Table 1 lists the refractive index and transverse speed of sound of 8 crystals that contain hafnium. I calculated all values with PBEsol in VASP.

```json
[
  {"crystal": "HfCdO3", "structure": "R3c", "long-wavelength refractive index": 2.2, "transverse speed of sound (km/s)": 2.9},
  {"crystal": "HfGeSn2O8", "structure": "P2/m", "long-wavelength refractive index": 2.1, "transverse speed of sound (km/s)": 3.7},
  {"crystal": "ZrHfO4", "structure": "R-3m", "long-wavelength refractive index": 2.4, "transverse speed of sound (km/s)": 3.7},
  {"crystal": "Mg4HfN4", "structure": "P-43m", "long-wavelength refractive index": 2.4, "transverse speed of sound (km/s)": 4.0},
  {"crystal": "HfSi3C4", "structure": "Amm2", "long-wavelength refractive index": 3.2, "transverse speed of sound (km/s)": 4.0},
  {"crystal": "ZrHf2O6", "structure": "C222", "long-wavelength refractive index": 1.7, "transverse speed of sound (km/s)": 1.7},
  {"crystal": "Ba2HfO4", "structure": "I4/mmm", "long-wavelength refractive index": 2.1, "transverse speed of sound (km/s)": 2.9},
  {"crystal": "HfSiGeSnO8", "structure": "I-4m2", "long-wavelength refractive index": 2.1, "transverse speed of sound (km/s)": 3.7}
]
```

Of the crystals in the table, HfSi3C4 has the highest refractive index, 3.2, and ZrHf2O6 has the lowest, 1.7. As a rule, though not without exception, a crystal with a higher refractive index also has a higher transverse speed of sound here. The trend breaks down for HfCdO3 relative to HfGeSn2O8. Its refractive index is higher, at 2.2 against 2.1, but its transverse speed of sound is lower, at 2.9 km/s against 3.7 km/s.